### A table of crystals of three elements with their maximum atomic spin moment and formation energy

The table lists 9 crystals of three elements with their maximum atomic spin moment and formation energy, calculated with vdW-DF-cx in SIESTA.

| crystal | structure | max. spin moment of an atom (μB) | formation energy (eV/atom) |
|---|---|---|---|
| MnIrBr6 | C2/c | 3.8 | -0.797 |
| Fe2NiPt | Pmmm | 2.7 | -0.116 |
| ScVBr6 | P-31m | 1.8 | -1.668 |
| VMoBr6 | P-31m | 1.8 | -1.025 |
| VMoCl6 | P-31m | 1.7 | -1.273 |
| Mn2CoNi | P2/m | 1.5 | 0.154 |
| TiAl3O6 | R3 | 0.9 | -3.083 |
| VSnS4 | P2/m | 0.8 | -0.774 |
| RuPbSe4 | Cmmm | 0.0 | 0.096 |

Knowing the maximum atomic spin moment of a crystal in this table says little about its formation energy. Of all entries, Mn2CoNi has the highest formation energy (0.154 eV/atom) and TiAl3O6 has the lowest (-3.083 eV/atom).